This table gathers calculated maximum gap near the Fermi level and defect formation energy for 12 point defects in crystals that contain tellurium. The calculations were done in VASP 6.6.1 with r2SCAN.

| crystal | crystal structure | defect | max. gap near the Fermi level (eV) | defect formation energy (eV) |
|---|---|---|---|---|
| Y4Te4SeS | Imm2 | Y vacancy (next to 1 S and 2 Se), cell of 29 atoms | 0.5 | 5.552 |
| MgTe | wurtzite | Te vacancy, cell of 35 atoms | 1.9 | 4.124 |
| MgZn2Te3 | Cm | Mg vacancy (site 1 of 2), cell of 35 atoms | 1.7 | 3.808 |
| Mg2Cd3Te5 | R3m | Te vacancy (site 2 of 5), cell of 29 atoms | 1.4 | 3.597 |
| Mg3CdTeS3 | P3m1 | S vacancy (next to 3 Cd and 1 Mg), cell of 31 atoms | 1.2 | 3.537 |
| ZnHg2Te3 | C2 | Zn-on-Te antisite (2-fold site), cell of 24 atoms | 0.7 | 1.385 |
| BiSb3Te2Se4 | – | Bi-on-Se antisite (site 2 of 4), sheet, cell of 20 atoms | 0.7 | 0.969 |
| Ga4TeSeS2 | – | Te-on-Se antisite, sheet, cell of 32 atoms | 1.8 | 0.787 |
| GeSb2Te2Se2 | – | Sb-on-Ge antisite, sheet, cell of 28 atoms | 0.8 | 0.383 |
| CdAg2GeTe4 | I-4 | Cd-on-Ge antisite, cell of 32 atoms | 0.6 | 0.080 |
| MgZnCdTe3 | P3m1 | Zn-on-Cd antisite, cell of 24 atoms | 1.6 | 0.001 |
| Bi4Sb2Te9 | – | Bi-on-Sb antisite, sheet, cell of 30 atoms | 1.0 | −0.342 |

Knowing the defect formation energy of a crystal here tells us little about its maximum gap near the Fermi level. The 3 crystals that contain antimony have a mean defect formation energy of 0.337 eV, the others one of 2.541 eV. The defect energies are for neutral defects, with atoms exchanged with the pure elements.